Values of effective hole mass and minimum direct gap calculated for crystals that contain oxygen

Calculations with PBE, carried out in CP2K, provided the effective hole mass and minimum direct gap of the 11 crystals that contain oxygen given in the table. The crystal structures were relaxed beforehand with PBEsol. Mean atomic masses were obtained from the chemical formulas rather than from the calculations. From calculations of this kind it is not apparent whether all of these crystals can be made. Some of them exist only on paper.

```
crystal,structure,mean atomic mass (u),hole mass (mₑ),minimum direct gap (eV)
SrTi2GeO6,P4mm,35.20,0.65,2.4
Pb2TeO5,C2/c,77.75,1.39,2.2
BaTa2O6,Pbam,66.14,1.68,3.6
Ba3Hf2SnO9,P4/mmm,68.78,1.18,2.9
Ba2TaInO6,P4/mmm,66.64,0.62,2.1
LuH3O3,P6_3,32.28,1.09,4.3
SnSiO4,P6_3,35.13,2.73,3.3
Si3SnO8,C2,27.58,3.46,3.6
Rb2HgO2,I4/mmm,80.70,2.17,2.2
Sc2O3,P-3m1,27.58,0.81,3.9
Y2ReO5,P4/n,55.50,1.76,0.9
```

The largest minimum direct gap in the table is found for LuH3O3, at 4.3 eV, and the smallest for Y2ReO5, at 0.9 eV. The mean atomic masses and minimum direct gaps in the table are broadly anticorrelated: crystals with a higher mean atomic mass mostly show a smaller minimum direct gap.

One deviation from the trend is found when Ba3Hf2SnO9 is compared with Y2ReO5: with a higher mean atomic mass (68.78 u against 55.50 u), Ba3Hf2SnO9 nevertheless has a minimum direct gap that is larger (2.9 eV against 0.9 eV). For BaTa2O6 and Ba2TaInO6, nearly identical mean atomic masses (66.14 u vs 66.64 u) are accompanied by distinctly different minimum direct gaps (3.6 eV vs 2.1 eV).